# Computed band gaps of crystals that contain fluorine

For 9 crystals that contain fluorine, the band gaps given here come from BLYP calculations run in VASP 6.6.1. All crystal structures are those relaxed with PBEsol before the present runs. Mean atomic masses are taken from the formulas, not from the calculations. Band gaps calculated with BLYP are usually smaller than measured ones.

```
crystal   structure  mean atomic mass (u)  band gap (eV)
MnNiF6          R-3                  28.5           1.08
Cs2SnF6       Fm-3m                  55.4           5.83
NiF2         rutile                  32.2           1.43
CaHgF3          R3c                  59.5           0.00
BaIF         P4/nmm                  94.4           3.98
CsAs4F13        I-4                  37.8           5.43
ZrVF6         Fm-3m                  32.0           1.01
SrHgF3          R3c                  69.0           0.00
PdF2         rutile                  48.1           0.00
```

Knowing the mean atomic mass of a crystal here says little about its band gap.